**Crystals of space group I4/mmm: minimum optical phonon frequency and formation energy**

The table below lists the minimum optical phonon frequency and formation energy of 11 crystals of space group I4/mmm, which we calculate with PET-OMat-S in UPET 0.3.1.

| crystal | min. optical phonon at Γ (cm⁻¹) | formation energy (eV/atom) |
|---|---|---|
| Hg4CBr4 | −205 | 0.258 |
| Mn8Cr | −95 | 0.050 |
| Ga2TeS2 | 26 | −0.004 |
| Nb4Sn3 | 67 | −0.119 |
| Ta8Pt | 87 | −0.191 |
| Ge3Se2S | −128 | −0.194 |
| ScAg2 | 118 | −0.313 |
| Co2RuSi6 | 122 | −0.381 |
| NbV4C5 | 139 | −0.434 |
| HfAu2 | 97 | −0.607 |
| Mg3SeS2 | 92 | −1.352 |

Hg4CBr4 has the highest formation energy in the table, 0.258 eV/atom, and Mg3SeS2 has the lowest, −1.352 eV/atom. The formation energy and the minimum optical phonon frequency largely run against each other: a higher formation energy usually comes with a lower minimum optical phonon frequency.

The tendency does not hold for Co2RuSi6 and Mg3SeS2. With −0.381 eV/atom against −1.352 eV/atom, Co2RuSi6 has the higher formation energy, yet its minimum optical phonon frequency is higher: 122 cm⁻¹ against 92 cm⁻¹. Likewise, Ga2TeS2 has a higher formation energy than Ge3Se2S (−0.004 eV/atom versus −0.194 eV/atom) and still has a minimum optical phonon frequency that is higher, with 26 cm⁻¹ against −128 cm⁻¹. With −0.191 eV/atom and −0.194 eV/atom, the formation energy of Ta8Pt and Ge3Se2S is almost equal, while the minimum optical phonon frequency is 87 cm⁻¹ for Ta8Pt and −128 cm⁻¹ for Ge3Se2S. The table lists imaginary phonon frequencies as negative numbers. Any negative value therefore marks a structure that is not stable in this form.